## Band gaps across a set of crystals that contain indium

We calculated the band gaps of 8 crystals that contain indium with r2SCAN, using GPAW 26.7.0. The results are shown in the table below. The column with the mean atomic mass is different from the others, because it depends only on the formula and not on any calculation.

| crystal | structure | mean atomic mass (u) | band gap (eV) |
|---|---|---|---|
| ScInSiGeO7 | P1 | 33.86 | 4.0 |
| AlGaInAs3 | Imm2 | 72.72 | 1.0 |
| In3WMo2O12 | C2/m | 50.68 | 0.3 |
| In6SbAsP4 | Pm | 84.12 | 0.2 |
| InAgS2 | Pmn2_1 | 71.70 | 0.0 |
| Ba3Zr3In2C2 | P-4m2 | 93.93 | 0.0 |
| In5Ag4AuSn2 | Cm | 120.00 | 0.0 |
| In2NiCu2Ag3 | R3m | 92.38 | 0.0 |

Comparing any two crystals in the table, the one with the higher mean atomic mass will usually have the smaller band gap. This is a general pattern rather than a rule without exceptions. One exception is given by In6SbAsP4 and InAgS2, with values of mean atomic mass of 84.12 u and 71.70 u and values of band gap of 0.2 eV and 0.0 eV. Here the crystal with the higher mean atomic mass, In6SbAsP4, has the larger band gap.